This table gives calculated minimum direct gap, formation energy and effective hole mass for 12 crystals that contain niobium. The calculations used r2SCAN+D3(BJ)-ATM and were run in the unnamed code. Whether every one of these crystals can actually be made is not settled by such calculations. Some are known only on paper.

```json
[
  {"crystal": "YNbO4", "structure": "C2/c", "minimum direct gap (eV)": 4.31, "formation energy (eV/atom)": -3.4942, "hole mass (mₑ)": 1.828},
  {"crystal": "ScNbO4", "structure": "P-4m2", "minimum direct gap (eV)": 2.60, "formation energy (eV/atom)": -3.2584, "hole mass (mₑ)": 1.296},
  {"crystal": "LuNbO4", "structure": "P-4m2", "minimum direct gap (eV)": 2.36, "formation energy (eV/atom)": -3.2498, "hole mass (mₑ)": 1.519},
  {"crystal": "NbAlO4", "structure": "Pbcn", "minimum direct gap (eV)": 3.33, "formation energy (eV/atom)": -3.0966, "hole mass (mₑ)": 1.483},
  {"crystal": "LaNbO4", "structure": "P-4m2", "minimum direct gap (eV)": 2.42, "formation energy (eV/atom)": -3.0771, "hole mass (mₑ)": 5.777},
  {"crystal": "TaNbO5", "structure": "P1", "minimum direct gap (eV)": 3.23, "formation energy (eV/atom)": -2.9345, "hole mass (mₑ)": 2.046},
  {"crystal": "Li2TaNbO6", "structure": "R-3", "minimum direct gap (eV)": 3.47, "formation energy (eV/atom)": -2.8712, "hole mass (mₑ)": 1.697},
  {"crystal": "KLiNb2O6", "structure": "R3m", "minimum direct gap (eV)": 3.01, "formation energy (eV/atom)": -2.7494, "hole mass (mₑ)": 1.586},
  {"crystal": "LiNbS3", "structure": "R3c", "minimum direct gap (eV)": 1.22, "formation energy (eV/atom)": -1.1768, "hole mass (mₑ)": 0.808},
  {"crystal": "NbReMoS6", "structure": "Cm", "minimum direct gap (eV)": 1.13, "formation energy (eV/atom)": -1.0697, "hole mass (mₑ)": 0.887},
  {"crystal": "TaNbS5", "structure": "P1", "minimum direct gap (eV)": 0.68, "formation energy (eV/atom)": -0.9264, "hole mass (mₑ)": 1.626},
  {"crystal": "NbBiC2", "structure": "P6_3mc", "minimum direct gap (eV)": 1.44, "formation energy (eV/atom)": 0.6617, "hole mass (mₑ)": 0.457}
]
```

A larger minimum direct gap tends to go with a lower formation energy, although the relation is not strict. The tendency does not hold for Li2TaNbO6 and ScNbO4: Li2TaNbO6 has the larger minimum direct gap of the two, 3.47 eV against 2.60 eV, but its formation energy, −2.8712 eV/atom, is higher than that of ScNbO4, −3.2584 eV/atom.